### Mean nearest-neighbour distance and formation energy for crystals of three elements

For 12 crystals of three elements I ran r2SCAN+rVV10 calculations in VASP 6.6.1. The table gives the resulting mean nearest-neighbour distance and formation energy. The mean atomic mass is not a calculated result. It follows from the formula.

```
crystal,mean atomic mass (u),mean nearest-neighbour distance (Å),formation energy (eV/atom)
ScBN2 (Pmm2),20.9,1.6123,-0.9235
ScBN2 (Aem2),20.9,1.6010,-1.4544
HCCl2 (P2_1/c),21.0,1.4328,-0.3487
Ti2Te2C (I4/mmm),72.6,2.3804,-0.5876
HfMoN2 (P-3m1),75.6,2.2238,-1.0861
ScAgBr4 (P2/m),78.7,2.6808,-1.6182
TaMo3N2 (C2/m),82.8,2.1074,-0.5651
Cd2SeS (Amm2),84.0,2.6800,-0.5701
In2SeS (R3m),85.2,2.5850,-0.6887
WMoSe4 (P3m1),99.3,2.5478,-0.4158
NbW3Se8 (P-6m2),106.3,2.5502,-0.6908
Pb2SeS (Amm2),131.4,2.7482,-0.6604
```

- Of all entries, Pb2SeS has the largest mean nearest-neighbour distance (2.7482 Å) and HCCl2 the smallest (1.4328 Å).
- Crystals with a larger mean nearest-neighbour distance mostly have a higher mean atomic mass too.
- One exception: ScAgBr4 has a larger mean nearest-neighbour distance than WMoSe4, 2.6808 Å against 2.5478 Å, but its mean atomic mass is lower, 78.7 u against 99.3 u.